**Calculated basal-plane product of resistivity and mean free path and density of crystals of space group I4/mmm**

For 13 crystals of space group I4/mmm, we calculated basal-plane product of resistivity and mean free path and density with PBE, using VASP. The results are given in the following table.

| crystal | basal-plane product of resistivity and mean free path (×10⁻¹⁶ Ω m²) | density (g/cm³) |
|---|---|---|
| TiW2 | 5.6 | 14.26 |
| RhRu4 | 4.2 | 12.15 |
| LuPb2 | 7.8 | 11.30 |
| TaAs2 | 7.5 | 10.80 |
| YOs2Si2 | 14.0 | 10.34 |
| LaAu2Si2 | 18.3 | 9.87 |
| CuPdSn | 9.5 | 9.30 |
| NbGa3 | 57.7 | 7.80 |
| TlNi2Se2 | 9.9 | 7.72 |
| YRu2P2 | 20.3 | 7.45 |
| ScCo2Si2 | 17.2 | 5.32 |
| LaC2 | 14.6 | 5.28 |
| TiAl3 | 14.2 | 3.36 |

The largest basal-plane product of resistivity and mean free path in the table belongs to NbGa3, at 57.7 ×10⁻¹⁶ Ω m², and the smallest to RhRu4, at 4.2 ×10⁻¹⁶ Ω m². The basal-plane product of resistivity and mean free path and the density tend to move in opposite directions: a larger basal-plane product of resistivity and mean free path usually comes with a lower density. Against this trend, NbGa3 has a larger basal-plane product of resistivity and mean free path than TiAl3 (57.7 ×10⁻¹⁶ Ω m² versus 14.2 ×10⁻¹⁶ Ω m²), and still the density of NbGa3 is higher: 7.80 g/cm³ against 3.36 g/cm³.